Using Quantum ESPRESSO with LDA, we calculated the Fermi velocity, density and density of states near the Fermi level for 9 crystals that contain hydrogen. The table shows what came out.

```
crystal          mean Fermi velocity (×10⁵ m/s)  density (g/cm³)  DOS within 0.2 eV of the Fermi level (states/eV per atom)
TiH2 (fluorite)                             2.0             4.04                                                      0.554
TiH (P4_2/mmc)                              2.5             4.31                                                      0.590
HfH2 (fluorite)                             2.9            11.96                                                      0.399
VH2 (fluorite)                              3.6             4.98                                                      0.438
ZrH2 (I4/mmm)                               4.6             5.88                                                      0.192
HfH2 (I4/mmm)                               5.1            12.03                                                      0.164
LaH2 (fluorite)                             5.2             5.45                                                      0.312
ScH2 (fluorite)                             5.7             3.04                                                      0.232
SnH2 (I4/mmm)                              11.1             5.66                                                      0.222
```

The highest density of states near the Fermi level belongs to TiH (0.590 states/eV per atom). The lowest density of states near the Fermi level belongs to HfH2 (I4/mmm) (0.164 states/eV per atom). The density of states near the Fermi level and the Fermi velocity mostly move in opposite directions here. LaH2 and ZrH2 go against this. Although LaH2 has the higher density of states near the Fermi level of the two, 0.312 states/eV per atom against 0.192 states/eV per atom, its Fermi velocity is higher, 5.2 ×10⁵ m/s against 4.6 ×10⁵ m/s.